This table lists the defect formation energy, outward shift of the neighbours and maximum shift of a host atom of 17 point defects in crystals that contain tellurium. All values were calculated with r2SCAN+D3(BJ) in the unnamed code.

```
crystal      crystal structure                                                                                    defect  defect formation energy (eV)  mean outward shift of neighbours (Å)  max. shift of a host atom (Å)
BiSb3Te6                    Cm                                               Te vacancy (next to 2 Bi), cell of 29 atoms                          1.31                                -0.218                           0.32
BiSb5Te9                    Cm                                                Te vacancy (site 6 of 9), cell of 29 atoms                          1.73                                -0.152                           0.86
ZnHg2Te3                    C2  Zn-on-Te antisite (4-fold site), −2% biaxial strain in the (100) plane, cell of 24 atoms                          1.51                                -0.075                           0.26
Hf2TeSe2S                   Pm                                                        S-on-Te antisite, cell of 24 atoms                         -1.35                                -0.055                           0.06
Zr3Te2                  I4/mmm                                                              Te vacancy, cell of 24 atoms                          1.49                                -0.047                           0.08
TiMoTe2Se2                P3m1                                        Se-on-Te antisite (next to 3 Mo), cell of 24 atoms                         -0.57                                -0.043                           0.04
Mo4Te3Se4S                P3m1                                         Se-on-Te antisite (site 1 of 3), cell of 48 atoms                         -0.81                                -0.039                           0.04
In2SnTe                  I-42d                                                       In-on-Sn antisite, cell of 32 atoms                          0.67                                -0.011                           0.05
W3MoTe4S4                   Pm                                  W vacancy (next to 2 Mo, 1 S and 5 Te), cell of 23 atoms                          2.14                                -0.010                           0.48
InSb3Te6                   R3m                                                Sb vacancy (site 3 of 3), cell of 29 atoms                          1.62                                -0.010                           0.21
Bi3SbTe6                    Pm                                                Bi vacancy (site 3 of 3), cell of 29 atoms                          2.32                                 0.001                           0.65
Ga3InTe2Se2               P3m1                                        Ga-on-Te antisite (next to 3 Ga), cell of 32 atoms                          2.28                                 0.028                           0.08
Mo4Te3S5                  P3m1                                                 S vacancy (site 4 of 5), cell of 35 atoms                          3.69                                 0.044                           0.13
Pt5Te2Se8                 P3m1                                                Pt vacancy (site 1 of 5), cell of 44 atoms                          2.96                                 0.097                           0.23
ZrHfTe2Se2                P3m1                                                              Hf vacancy, cell of 23 atoms                          5.24                                 0.129                           0.46
Zr3TiTe7Se                P3m1                                                Te vacancy (site 4 of 7), cell of 35 atoms                          2.84                                 0.287                           0.32
HfTaTeSe3                   Pm                                                Se vacancy (site 3 of 6), cell of 23 atoms                          3.19                                 0.359                           0.48
```

For the Se vacancy in HfTaTeSe3 the outward shift of the neighbours is 0.359 Å. No crystal in the table goes above that. For the Te vacancy in BiSb3Te6 it is -0.218 Å, and none goes below. The outward shift of the neighbours and the defect formation energy tend to rise together in this table. A crystal with a larger outward shift of the neighbours will most often have a higher defect formation energy. A few may break the pattern. Here is a case that breaks the rule. The Se-on-Te antisite in Mo4Te3Se4S has an outward shift of the neighbours of -0.039 Å, the Te vacancy in BiSb5Te9 one of -0.152 Å. So the outward shift of the neighbours is larger for the Se-on-Te antisite in Mo4Te3Se4S. Its defect formation energy is -0.81 eV, though, and that is lower than 1.73 eV for the Te vacancy in BiSb5Te9. Compare two groups. Group one: the 3 crystals that contain bismuth, with a mean outward shift of the neighbours of -0.123 Å. Group two: the rest, with 0.047 Å. Each defect is neutral. The energy counts atoms as taken from or given to the pure elements.